This table gathers calculated minimum direct gap and effective hole mass for 13 crystals of space group P4/nmm. The calculations were done in Quantum ESPRESSO with rev-vdW-DF2. The mean atomic mass in the table is not a result of the calculations. It follows directly from the formula.

| crystal | mean atomic mass (u) | minimum direct gap (eV) | hole mass (mₑ) |
|---|---|---|---|
| BaPbF4 | 70 | 4.15 | 5.0 |
| SrSnF4 | 47 | 3.67 | 2.3 |
| SnPbO2 | 89 | 1.66 | 1.8 |
| GeSnF4 | 45 | 2.87 | 1.8 |
| CaSnCl4 | 50 | 3.14 | 1.5 |
| ZnGeO2 | 43 | 2.11 | 0.9 |
| CdSnO2 | 66 | 1.32 | 0.8 |
| MgCdO2 | 42 | 1.42 | 0.7 |
| BaSnO2 | 72 | 2.31 | 1.8 |
| BaGeBr4 | 88 | 2.43 | 0.9 |
| BaGeF4 | 48 | 4.00 | 2.1 |
| CaPbF4 | 54 | 4.26 | 2.8 |
| CaPbCl4 | 65 | 3.29 | 1.8 |

On the whole, the effective hole mass goes up with the minimum direct gap: where the minimum direct gap is larger, the effective hole mass tends to be larger too. BaGeBr4 and SnPbO2 go against this. Although BaGeBr4 has the larger minimum direct gap of the two, 2.43 eV against 1.66 eV, its effective hole mass is smaller, 0.9 mₑ against 1.8 mₑ.